**Formation energy and density of states near the Fermi level for a set of crystals that contain molybdenum**

The table lists the formation energy and density of states near the Fermi level of 11 crystals that contain molybdenum. All values were calculated with PBE in GPAW.

```
crystal     structure  formation energy (eV/atom)  DOS within 0.2 eV of the Fermi level (states/eV per atom)
Nb2Mo          I4/mmm                      −0.100                                                       0.88
ZrHfMo2Si4       Pmm2                      −0.323                                                       0.59
TaMo7            P2/m                      −0.049                                                       0.57
Nb2WMo3          Cmm2                      −0.062                                                       0.54
Mo3Ge           Pm-3n                      −0.160                                                       0.54
InMo6As          Pm-3                       0.061                                                       0.53
GaMo3           Pm-3n                      −0.168                                                       0.48
ZrMoN2           Pnnm                      −0.896                                                       0.47
NbMoCN            R3m                      −0.463                                                       0.40
Zr2HfMoC4          Cm                      −0.711                                                       0.36
VMoN2        P6_3/mmc                      −0.774                                                       0.30
```

In most cases, a higher density of states near the Fermi level goes with a higher formation energy. Compare ZrHfMo2Si4 with InMo6As. The density of states near the Fermi level is higher for ZrHfMo2Si4 (0.59 states/eV per atom) than for InMo6As (0.53 states/eV per atom). Still, the formation energy of ZrHfMo2Si4 is lower, at −0.323 eV/atom against 0.061 eV/atom.

Nb2Mo is another exception. Its density of states near the Fermi level is higher than that of TaMo7, at 0.88 states/eV per atom against 0.57 states/eV per atom. Yet its formation energy is lower, at −0.100 eV/atom against −0.049 eV/atom. The formation energy ranges from −0.896 eV/atom for ZrMoN2 to 0.061 eV/atom for InMo6As. If only the 3 crystals that contain nitrogen are counted, the mean formation energy is −0.711 eV/atom. The other crystals give a mean of −0.189 eV/atom.